This table contains 8 crystals of space group P4mm that contain oxygen together with their maximum zone-centre phonon frequency without LO shift and effective hole mass, each calculated with rev-vdW-DF2 as implemented in VASP.

```
crystal,"max. phonon at Γ, no LO shift (cm⁻¹)",hole mass (mₑ)
PbTiO3,644,0.490
LiPO2,587,0.894
HfPbO3,561,0.577
PbZrO3,548,0.592
LiSbO2,525,0.970
CdPbO2,464,1.071
CdGeO2,454,1.134
SnPbO2,425,1.931
```

The maximum zone-centre phonon frequency without LO shift tends to decrease as the effective hole mass increases: crystals whose effective hole mass is larger mostly have a lower maximum zone-centre phonon frequency without LO shift. Although the effective hole mass of LiPO2 (0.894 mₑ) is larger than that of HfPbO3 (0.577 mₑ), the maximum zone-centre phonon frequency without LO shift of LiPO2 (587 cm⁻¹) is higher than that of HfPbO3 (561 cm⁻¹). Among the listed crystals, the effective hole mass is largest for SnPbO2 (1.931 mₑ) and smallest for PbTiO3 (0.490 mₑ).